### Band gaps of crystals that contain carbon

The band gaps given here for 15 crystals that contain carbon were obtained by calculation, with DD-RSH-CAM as the method and VASP as the code. A prior relaxation with HSE06+D3 provided the crystal structures on which these calculations are based. No calculation is needed for the mean atomic mass, since it follows from the formula alone.

```
crystal	structure	mean atomic mass (u)	band gap (eV)
H4C5	P2_1/c	7.1	5.4
HgH6C2	P2_1/c	25.6	6.9
H2C5S2N2	P2_1/c	14.0	3.5
CO2	Pnma	14.7	12.5
CS2	P4_2/mnm	25.4	5.9
MgH6C2	P2_1/c	6.0	6.5
TeH4CN2	Pnma	21.5	4.9
CS2	rutile	25.4	5.9
H4CSN2	Pnma	9.5	6.5
Se2C	rutile	56.7	4.7
H4SeCN2	Pnma	15.4	6.0
CO2	rutile	14.7	12.4
CO2	Pa-3	14.7	12.7
H4CN2O	Pnma	7.5	9.4
ZnH6C2	P2_1/c	10.6	7.2
```

Sorting the table by band gap does not bring the mean atomic mass into any recognisable order. Of the crystals in the table, CO2 (Pa-3) has the largest band gap, at 12.7 eV, and H2C5S2N2 the smallest band gap, at 3.5 eV.